**Status of the elastic constant C44 and formation energy calculations for crystals that contain mercury**

I have now computed elastic constant C44 and formation energy for 9 crystals that contain mercury with PET-OMAD-S, running UPET, and the results are collected in the following table.

| crystal | structure | C44 (GPa) | formation energy (eV/atom) |
|---|---|---|---|
| Hg3As2 | Pn-3m | 2.1 | 0.2965 |
| Zn3Hg3Se5S | P3m1 | 17.3 | -0.4155 |
| Sr2Hg | I4/mmm | 13.9 | -0.4021 |
| ZnHgSe2 | P-4m2 | 29.3 | -0.4233 |
| In2HgTe4 | I-4 | 19.1 | -0.2550 |
| BeHgS2 | P-4m2 | 40.4 | -0.5794 |
| GaHgSe2 | R-3m | 21.5 | -0.2903 |
| BaHgAs | P6_3/mmc | 20.4 | -0.7033 |
| Hg4Te2SeS | P3m1 | 10.2 | -0.1371 |

As far as I can see, the elastic constant C44 tends to run against the formation energy: where the formation energy is higher, the elastic constant C44 is usually lower. I note an exception in ZnHgSe2 compared with BaHgAs: its formation energy is higher (-0.4233 eV/atom versus -0.7033 eV/atom), while its elastic constant C44 is higher (29.3 GPa versus 20.4 GPa). Among these results, BaHgAs has the lowest formation energy (-0.7033 eV/atom) and Hg3As2 the highest formation energy (0.2965 eV/atom).